## A table of densities of states near the Fermi level for crystals that contain silicon

For this table we took 11 crystals that contain silicon and ran revPBE calculations in SIESTA to get their densities of states near the Fermi level. The geometries came from an earlier relaxation with PBEsol. We did not compute the mean atomic mass. We just read it off the chemical formula.

```
crystal            mean atomic mass (u)  DOS within 0.2 eV of the Fermi level (states/eV per atom)
CoNiSi2 (P2_1)                     43.4                                                       0.41
Co3RuSi4 (R3)                      48.8                                                       0.57
PdPtSiGe (Pmn2_1)                 100.6                                                       0.23
NiSi (Pnma)                        43.4                                                       0.26
Pd2Si (P-62m)                      80.3                                                       0.20
V3Mn3Si2 (Pm)                      46.7                                                       0.84
Si3Ge (Cc)                         39.2                                                       0.10
Si3C2 (Cm)                         21.7                                                       0.12
LaIrSi3 (I4mm)                     83.1                                                       0.32
NiPtSi2 (P4mm)                     77.5                                                       0.26
Ir2Si2Ge (I4/mmm)                 102.6                                                       0.38
```

For density of states near the Fermi level, the range ran from 0.10 states/eV per atom for Si3Ge up to 0.84 states/eV per atom for V3Mn3Si2. The densities of states near the Fermi level and mean atomic masses in the table did not line up in any clear way.